## Formation energy, volume per atom and transverse speed of sound for crystals of three elements: calculated values

The table below gives the formation energy, volume per atom and transverse speed of sound of 10 crystals of three elements, as calculated with PET-MAD-S 1.6 in UPET.

```json
[
  {"crystal": "Sn2Bi2Te5", "structure": "Cm", "formation energy (eV/atom)": -0.250, "volume per atom (Å³)": 35.450, "transverse speed of sound (km/s)": 1.427},
  {"crystal": "La3InC", "structure": "Pm-3m", "formation energy (eV/atom)": -0.496, "volume per atom (Å³)": 28.232, "transverse speed of sound (km/s)": 2.433},
  {"crystal": "NbCu3S4", "structure": "P-43m", "formation energy (eV/atom)": -0.740, "volume per atom (Å³)": 20.784, "transverse speed of sound (km/s)": 2.555},
  {"crystal": "MgSiAs2", "structure": "Pna2_1", "formation energy (eV/atom)": -0.407, "volume per atom (Å³)": 23.575, "transverse speed of sound (km/s)": 2.949},
  {"crystal": "Hf2SnN4", "structure": "Imma", "formation energy (eV/atom)": -1.199, "volume per atom (Å³)": 13.116, "transverse speed of sound (km/s)": 3.098},
  {"crystal": "ZrCuN2", "structure": "P3m1", "formation energy (eV/atom)": -0.774, "volume per atom (Å³)": 11.795, "transverse speed of sound (km/s)": 3.302},
  {"crystal": "TaNbC2", "structure": "P3m1", "formation energy (eV/atom)": -0.717, "volume per atom (Å³)": 11.225, "transverse speed of sound (km/s)": 3.447},
  {"crystal": "TiInN2", "structure": "P4/nmm", "formation energy (eV/atom)": -0.819, "volume per atom (Å³)": 11.200, "transverse speed of sound (km/s)": 4.263},
  {"crystal": "Si8GeC3", "structure": "Cm", "formation energy (eV/atom)": 0.388, "volume per atom (Å³)": 15.945, "transverse speed of sound (km/s)": 4.430},
  {"crystal": "Ti3CN2", "structure": "P-3m1", "formation energy (eV/atom)": -1.712, "volume per atom (Å³)": 9.788, "transverse speed of sound (km/s)": 5.654}
]
```

The transverse speed of sound and the volume per atom broadly run in opposite directions: the crystals with a higher transverse speed of sound mostly have a smaller volume per atom. An exception is seen with Si8GeC3 and ZrCuN2: Si8GeC3 has the higher transverse speed of sound (4.430 km/s against 3.302 km/s), yet its volume per atom (15.945 Å³) is larger than that of ZrCuN2 (11.795 Å³). The mean transverse speed of sound is 4.079 km/s among the 4 crystals that contain nitrogen and 2.873 km/s among the others. Of all crystals listed, Ti3CN2 has the highest transverse speed of sound, at 5.654 km/s, and Sn2Bi2Te5 the lowest, at 1.427 km/s.